## Computed change in volume per atom and distance to the site's neighbours of selected point defects in crystals that contain tin

For each of 11 point defects in crystals that contain tin, the table records the change in volume per atom and distance to the site's neighbours as calculated with PBEsol in VASP 6.6.1.

```
crystal     crystal structure                                          defect  change in volume (%)  mean distance to neighbours (Å)
SnSiO4                   Cmmm  25% F, +0.8% biaxial strain in the (001) plane                 1.249                            1.685
Si3Ge2SnN8                 Pm                      Bi-doped, cell of 28 atoms                 3.196                            2.152
Cu2ZnSnS4                 I-4                      Re-doped, cell of 32 atoms                 2.544                            2.228
GeSnS4                    I-4                      In-doped, cell of 30 atoms                -0.820                            2.463
Ge3Sn                   P-4m2                                        8.33% Al                 0.172                            2.475
Mo6SnS8                   R-3                                        6.25% Se                 0.664                            2.492
Si4Sn                    C2/m                                          25% Bi                 0.639                            2.689
CuAg2Sn                  Pmmn                                          25% In                -0.569                            2.874
Y2Al3SiSn                  Cm                      Sb-doped, cell of 28 atoms                -0.009                            2.951
SnPb3S4                P4/mmm                                        12.5% Bi                 4.037                            3.033
SnPb3Te3Se             P4/mmm                      Bi-doped, cell of 32 atoms                 0.477                            3.185
```

In this table the largest distance to the site's neighbours belongs to Bi-doped SnPb3Te3Se (3.185 Å) and the smallest to SnSiO4 with 25% F (1.685 Å). Across the table, the distance to the site's neighbours does not follow the change in volume per atom in any evident way.